## Computed degree of spin polarisation near the Fermi level, density of states near the Fermi level and maximum atomic spin moment of crystals that contain cobalt

Below are calculated degree of spin polarisation near the Fermi level, density of states near the Fermi level and maximum atomic spin moment for 8 crystals that contain cobalt. The calculations used PBE and ran in GPAW with local orbitals. Before these calculations, the structures had been relaxed with PBEsol.

\begin{tabular}{lrrr}
\hline
crystal & degree of spin polarisation (\%) & DOS within 0.2 eV of the Fermi level (states/eV per atom) & max. spin moment of an atom (μB) \\
\hline
CoSi (CsCl type) & 57 & 0.846 & 0.549 \\
Co3Ag3Sn2 (Pmm2) & 61 & 1.036 & 1.414 \\
CoCu6Pt (P-6m2) & 60 & 0.791 & 1.447 \\
Co3Au3Sn2 (Pmm2) & 62 & 1.068 & 1.450 \\
YCo5 (P6/mmm) & 76 & 1.520 & 1.487 \\
FeCo (CsCl type) & 68 & 0.815 & 2.633 \\
MnCo (CsCl type) & 81 & 0.855 & 2.699 \\
MnCo2Si (Heusler) & 99 & 0.302 & 2.885 \\
\hline
\end{tabular}

Sort the crystals by maximum atomic spin moment, and the degree of spin polarisation near the Fermi level mostly climbs along with it. Not every crystal fits. CoCu6Pt has a larger maximum atomic spin moment than Co3Ag3Sn2, 1.447 μB against 1.414 μB. Yet its degree of spin polarisation near the Fermi level is lower, 60 % against 61 %.